Here are 8 crystals of space group I4/mmm together with their density and volume per atom. These values are calculated, not measured: the method is PET-MAD-S 1.6, and the program is UPET.

| crystal | density (g/cm³) | volume per atom (Å³) |
|---|---|---|
| Ca2HfSe4 | 4.9 | 27.744 |
| In2Hg | 9.3 | 25.531 |
| Ba2ZnN2 | 5.5 | 22.374 |
| BaCu2As2 | 6.6 | 20.730 |
| LaCu2Ge2 | 7.6 | 17.916 |
| Ag3ClF2 | 6.4 | 17.276 |
| Ta2Ru | 15.5 | 16.487 |
| Zr2TaN3 | 9.6 | 11.678 |

Here the two properties run against each other: where the density is higher, the volume per atom is usually smaller. Compare In2Hg and Ag3ClF2. In2Hg has the higher density, 9.3 g/cm³ against 6.4 g/cm³. But its volume per atom, 25.531 Å³, is larger than the 17.276 Å³ of Ag3ClF2. The reason In2Hg is denser than Ag3ClF2, even with more volume per atom, is the mean atomic mass, 143.4 u for In2Hg against 66.2 u for Ag3ClF2.